The following 7 point defects in crystals that contain hafnium were calculated with r2SCAN in the unnamed plane-wave code, and the table gives their change in volume per atom and gap between filled and empty levels.

```
crystal     crystal structure                                                                defect  change in volume (%)  gap between filled and empty levels (eV)
SrHfO3                 I4/mcm                                                                25% Ta                -1.016                                     0.000
HfSiC2                 P6_3mc  Al-doped, +0.8% biaxial strain in the (0001) plane, cell of 32 atoms                 0.345                                     0.000
Hf3N4                   I-43d                                            Au-doped, cell of 28 atoms                 1.663                                     0.000
Hf3Ge3N8                 Imm2                                                               12.5% C                 2.595                                     0.144
HfNb3O6                   R-3                                            As-doped, cell of 40 atoms                 2.215                                     0.297
ZrHfSiGeO8                I-4                                            Nb-doped, cell of 48 atoms                -0.543                                     1.376
HfO2                 P4_2/nmc                                             W-doped, cell of 48 atoms                -0.696                                     1.996
```

No clear relation between the gap between filled and empty levels and the change in volume per atom is apparent in this table. The change in volume per atom ranges from -1.016 % for SrHfO3 with 25% Ta to 2.595 % for Hf3Ge3N8 with 12.5% C. The mean change in volume per atom is -0.010 % over the 4 crystals that contain oxygen and 1.534 % over all other entries.